## Density of states near the Fermi level, Fermi velocity, formation energy and mean nearest-neighbour distance across crystals that contain nickel

So we have 16 crystals that contain nickel. For each, the table shows the density of states near the Fermi level, Fermi velocity, formation energy and mean nearest-neighbour distance, calculated with PBEsol. The code was VASP 6.6.1.

| crystal | structure | DOS within 0.2 eV of the Fermi level (states/eV per atom) | mean Fermi velocity (×10⁵ m/s) | formation energy (eV/atom) | mean nearest-neighbour distance (Å) |
|---|---|---|---|---|---|
| Ni3Ir | Pmm2 | 1.721 | 1.82 | 0.0474 | 2.51 |
| NiRh3 | P-6m2 | 1.825 | 2.80 | 0.0745 | 2.57 |
| Co2NiRu | P-6m2 | 1.195 | 2.87 | 0.1208 | 2.46 |
| FeNiPd2 | P2/m | 1.001 | 2.95 | 0.0152 | 2.60 |
| Ni2PdPt | R-3m | 1.515 | 2.95 | 0.0109 | 2.59 |
| NiHgO2 | R-3m | 0.495 | 3.08 | -0.6440 | 2.14 |
| Zr2NiPd | P4/mmm | 1.187 | 3.51 | -0.4780 | 2.78 |
| NbNiSi2 | I-4m2 | 0.399 | 4.23 | -0.4800 | 2.50 |
| CoNiTe2 | R-3m | 0.873 | 4.35 | 0.0156 | 2.58 |
| Ni2Si | antifluorite | 0.683 | 4.43 | -0.4325 | 2.28 |
| MnNiTe2 | R-3m | 0.519 | 4.53 | -0.0025 | 2.67 |
| NiSiC | half-Heusler | 0.284 | 4.88 | 0.7903 | 2.17 |
| NiAu2Sn | Heusler | 0.573 | 6.13 | 0.0345 | 2.78 |
| NiGeTeS | R3m | 0.621 | 6.52 | -0.1273 | 2.51 |
| AlGaNiPd | P4mm | 0.367 | 7.98 | -0.6447 | 2.52 |
| NiGe2 | fluorite | 0.367 | 8.01 | -0.2317 | 2.45 |

Now compare the density of states near the Fermi level with the Fermi velocity. A higher density of states near the Fermi level mostly comes with a lower Fermi velocity. But look at Ni2Si and NiHgO2. Ni2Si has the higher density of states near the Fermi level, 0.683 states/eV per atom against 0.495 states/eV per atom. Yet its Fermi velocity is higher: 4.43 ×10⁵ m/s against 3.08 ×10⁵ m/s. Another exception is NiGeTeS and NbNiSi2. Of the two, NiGeTeS has the higher density of states near the Fermi level, 0.621 states/eV per atom to 0.399 states/eV per atom. Yet the Fermi velocity of NiGeTeS is higher, 6.52 ×10⁵ m/s to 4.23 ×10⁵ m/s.